## Densities computed for crystals that contain lead

Calculations with r2SCAN in VASP 6.6.1 give the densities of the 18 crystals that contain lead shown in the table. The mean atomic mass follows from the formula alone and is not computed.

```
crystal        structure  mean atomic mass (u)  density (g/cm³)
Cu3Pb               R-3m                  99.5            10.68
SnPb3C2            P-3m1                 127.4             8.39
PbZrO3              Pbam                  69.3             8.00
BaSrPb4           P2_1/m                 175.6             7.98
ZnPb2TeSe2         P-3m1                 127.6             7.78
Pb5SeS4           I4/mmm                 124.3             7.64
CdPbSe2             R-3m                 119.4             7.60
ZnPb2Te2Se          I4mm                 135.7             7.59
BaZr2PbO6          I-42m                  62.3             7.13
PbBiSbTe4          I-4m2                 149.8             6.93
Nb2PbO6            P-31m                  54.3             6.23
PbSnS2              Pmm2                  97.5             6.21
Ti2GePbO6           P4mm                  47.2             5.91
Zn4Ge2SnPbAs8         C2                  83.3             5.70
Li2InPb         P6_3/mmc                  84.0             5.63
Si3Ge5SnPb            Cm                  77.3             5.27
CsPbI3              Cmcm                 144.2             5.09
Cs2SnPbBr6        I4/mmm                 107.1             4.36
```

Knowing the density of a crystal in this table says little about its mean atomic mass.